This section collects density, elastic constant C33 and elastic constant C13 for 15 crystals of space group P-3m1 that contain tin. The values are results of PET-MAD-S 1.6 calculations carried out with UPET. The mean atomic mass requires no calculation of the crystal. It is obtained from the formula alone.

```
crystal     density (g/cm³)  C33 (GPa)  mean atomic mass (u)  C13 (GPa)
InAuPd2Sn2             10.5         91                127.01       62.6
Si2Sn                   3.9        131                 58.29       34.1
Ag2AuSn                11.4        136                132.85       73.3
GeSn2S3                 4.9         84                 67.70       43.7
Cu3AuSn4                9.1        156                107.81       54.0
GeSn                    5.4         99                 95.67       30.1
ZnPtSn2                 9.8        168                124.47       44.0
Ge2SnS3                 4.6         85                 60.02       43.6
SrSn2Sb2                5.6         55                113.71       17.7
CuAu2Sn3               10.5        148                135.60       55.6
SiSn                    4.5        123                 73.40       35.7
AgAuPd6Sn4             11.3        182                118.18       79.1
BaSn2Sb2                5.8         42                123.65       19.0
In6Au2Sn                8.6         79                133.51       47.4
Ba3ZrSn2O9              6.8        284                 58.98       89.9
```

The highest elastic constant C13 in the table belongs to Ba3ZrSn2O9, at 89.9 GPa, and the lowest to SrSn2Sb2, at 17.7 GPa. The elastic constant C13 and the density tend to rise together: a higher elastic constant C13 usually comes with a higher density.

An exception is found in Ge2SnS3 and BaSn2Sb2. The elastic constant C13 is 43.6 GPa for Ge2SnS3 and 19.0 GPa for BaSn2Sb2, so Ge2SnS3 has the higher elastic constant C13, while its density, 4.6 g/cm³, is lower than that of BaSn2Sb2, 5.8 g/cm³. The comparison of SiSn with SrSn2Sb2 also runs against the tendency. Although the elastic constant C13 of SiSn is higher (35.7 GPa against 17.7 GPa), its density of 4.5 g/cm³ is lower than the 5.6 g/cm³ found for SrSn2Sb2. A similar elastic constant C13 does not imply a similar density here. For GeSn2S3 the elastic constant C13 is 43.7 GPa and the density 4.9 g/cm³, for ZnPtSn2 the elastic constant C13 is 44.0 GPa and the density 9.8 g/cm³.